# Antimony-doped crystals that contain tin compared by change in volume per atom, substitution energy, distance to the site's neighbours and density of states near the Fermi level

The change in volume per atom, substitution energy, distance to the site's neighbours and density of states near the Fermi level of 9 antimony-doped crystals that contain tin were calculated with HSE06, using the unnamed code, and are collected in the table.

| crystal | crystal structure | defect | change in volume (%) | substitution energy (eV) | mean distance to neighbours (Å) | DOS within 0.4 eV of the Fermi level (states/eV per atom) |
|---|---|---|---|---|---|---|
| Pd5SnP | P4/mmm | Sb-doped, cell of 28 atoms | 0.214 | 0.588 | 2.85 | 0.3 |
| GeSn2Te4 | P-1 | Sb-doped, cell of 35 atoms | 0.384 | 0.290 | 3.06 | 0.3 |
| CoSn2 | I4/mcm | Sb-doped, cell of 24 atoms | 0.064 | 0.177 | 3.12 | 0.3 |
| Nb3Sn | Pm-3n | Sb-doped, cell of 32 atoms | -0.179 | -0.716 | 2.94 | 0.9 |
| LaNiAuSn2 | Cmme | Sb-doped, cell of 30 atoms | -0.015 | -0.256 | 2.75 | 0.3 |
| CuSn | NiAs type | Sb-doped, cell of 32 atoms | 0.178 | 0.038 | 2.70 | 0.3 |
| PtSn2 | fluorite | Sb-doped, cell of 24 atoms | 0.245 | 0.426 | 2.82 | 0.3 |
| IrSn2 | fluorite | Sb-doped, cell of 24 atoms | 0.006 | -0.008 | 2.72 | 0.3 |
| Ag4SnBi | F-43m | Sb-doped, cell of 24 atoms | -0.551 | 0.220 | 3.33 | 0.3 |

The substitution energy and the change in volume per atom tend to rise together. The tendency does not hold for Sb-doped Ag4SnBi and Sb-doped IrSn2. Although Sb-doped Ag4SnBi has the higher substitution energy of the two (0.220 eV, -0.008 eV), its change in volume per atom of -0.551 % is smaller than the 0.006 % of Sb-doped IrSn2. The highest substitution energy belongs to Sb-doped Pd5SnP (0.588 eV) and the lowest to Sb-doped Nb3Sn (-0.716 eV).

All defects are taken as neutral, with energies referred to the pure elements for the atoms exchanged.